What follows is a table of 10 crystals of space group Fd-3m that contain oxygen, each given with its shear modulus and lattice parameter a. None of these figures was measured: they come from calculations with SevenNet-0, carried out in SevenNet.

| crystal | shear modulus (GPa) | a (Å) |
|---|---|---|
| Zn3O4 | 29 | 8.5581 |
| Zr2CO | 79 | 9.3312 |
| Os2As2O7 | 84 | 10.1314 |
| In2Os2O7 | 68 | 10.1598 |
| Os2Sb2O7 | 70 | 10.2331 |
| Ti2Sb2O7 | 65 | 10.2565 |
| Lu2Hf2O7 | 94 | 10.3888 |
| Lu2Zr2O7 | 84 | 10.4600 |
| Hf2Sb2O7 | 70 | 10.6181 |
| Sn2Sb2O7 | 65 | 10.6233 |

The spread in shear modulus is bounded by Zn3O4, at 29 GPa, and Lu2Hf2O7, at 94 GPa. Knowing the lattice parameter a of one of these crystals says little about its shear modulus.